The following table gives the calculated work function and density of states near the Fermi level for each of 7 films that contain hafnium. All values were obtained with PBE+rVV10L in VASP. Before these calculations, the structures were relaxed with a different method, PBE.

```
crystal          crystal structure                    film  work function (eV)  DOS within 0.2 eV of the Fermi level (states/eV per atom)
Hf3Sb(0001)               P6_3/mmc                   5.1 Å                4.09                                                      1.152
HfTiN(100)                  Pmn2_1                   6.3 Å                3.33                                                      1.014
HfTiMo2Si4(100)                  –  8 Å, Hf at the surface                4.10                                                      0.616
Hf2Ti3N5(110)                    –  8 Å, Hf at the surface                3.80                                                      0.548
HfN(001)                 rock salt                   6.8 Å                2.59                                                      0.345
Hf2TiCN2(010)                 Imm2                   6.8 Å                2.87                                                      0.306
ZrHf2CN2(001)               I4/mmm                   6.9 Å                2.55                                                      0.257
```

In most cases, the crystals whose density of states near the Fermi level is higher are also those whose work function is larger. Consider, as a counterexample, Hf3Sb(0001) and HfTiMo2Si4(100). The density of states near the Fermi level is 1.152 states/eV per atom for Hf3Sb(0001) and 0.616 states/eV per atom for HfTiMo2Si4(100), whereas the work function is 4.09 eV and 4.10 eV, so the work function of Hf3Sb(0001) is smaller despite its higher density of states near the Fermi level. The work function ranges from 2.55 eV for ZrHf2CN2(001) to 4.10 eV for HfTiMo2Si4(100).